For 10 crystals of space group I-4 that contain selenium, the minimum optical phonon frequency, maximum zone-centre phonon frequency without LO shift, formation energy and lattice parameter a were computed at the PET-OMAD-S level with UPET. The table gives the results.

| crystal | min. optical phonon at Γ (cm⁻¹) | max. phonon at Γ, no LO shift (cm⁻¹) | formation energy (eV/atom) | a (Å) |
|---|---|---|---|---|
| InTlCu2Se4 | 48.9 | 201 | -0.303 | 5.801 |
| ZrZnCu2Se4 | 56.8 | 261 | -0.593 | 5.627 |
| ZrSnSe4 | 44.1 | 267 | -0.577 | 5.798 |
| GeSnSe4 | 43.3 | 274 | -0.246 | 5.742 |
| MgCu2GeSe4 | 59.6 | 289 | -0.460 | 5.620 |
| AlGaAu2Se4 | -31.4 | 328 | -0.350 | 5.859 |
| AlGaAg2Se4 | 20.9 | 338 | -0.488 | 5.913 |
| LiIn2CuSe4 | 56.9 | 363 | -0.618 | 5.830 |
| Al2CdSe4 | 63.4 | 367 | -0.769 | 5.741 |
| CuAgHgSiSe4 | 28.9 | 395 | -0.254 | 5.799 |

- The lattice parameter a spans from 5.620 Å for MgCu2GeSe4 to 5.913 Å for AlGaAg2Se4.
- Crystals with a larger lattice parameter a mostly have a lower minimum optical phonon frequency.
- LiIn2CuSe4 and GeSnSe4 go against this tendency. LiIn2CuSe4 has the larger lattice parameter a (5.830 Å against 5.742 Å), yet its minimum optical phonon frequency, 56.9 cm⁻¹, is higher than that of GeSnSe4, 43.3 cm⁻¹.
- Averaged over the 3 crystals that contain aluminium, the lattice parameter a is 5.838 Å. The remaining crystals average 5.745 Å.

In the phonon table, imaginary frequencies are written as negative numbers. Their presence means that this form of the structure is not stable.